**Worked example: maximum gap near the Fermi level and defect formation energy for point defects in crystals that contain phosphorus**

This exercise uses calculated data for 7 point defects in crystals that contain phosphorus. The table gives maximum gap near the Fermi level and defect formation energy, obtained with PBEsol in VASP 6.6.1.

| crystal | crystal structure | defect | max. gap near the Fermi level (eV) | defect formation energy (eV) |
|---|---|---|---|---|
| Ga3AsP2 | I-4m2 | P vacancy, cell of 29 atoms | 0.5 | 3.52 |
| Al3In2As3P2 | R3m | P-on-As antisite (site 2 of 3), cell of 30 atoms | 0.9 | −0.13 |
| B5As2P3 | R3m | Li interstitial, cell of 41 atoms | 0.9 | 1.45 |
| Al6AsP5 | P-4m2 | P-on-As antisite, cell of 48 atoms | 1.3 | −0.32 |
| AlGaIn4As2P4 | C222 | As-on-P antisite, cell of 24 atoms | 0.6 | 0.11 |
| Al2In2AsP3 | Cm | Al vacancy (next to 4 P), +0.5% biaxial strain in the (001) plane, cell of 31 atoms | 1.3 | 4.90 |
| AlP | wurtzite | P-on-Al antisite, cell of 48 atoms | 0.9 | 1.67 |

The defect formation energy ranges from −0.32 eV for the P-on-As antisite in Al6AsP5 to 4.90 eV for the Al vacancy in Al2In2AsP3. So the Al vacancy in Al2In2AsP3 has the highest value, and the P-on-As antisite in Al6AsP5 has the lowest. We look for a trend between the maximum gap near the Fermi level and the defect formation energy. This table shows none. The defects have no net charge. Atoms removed or added are exchanged with the pure elements.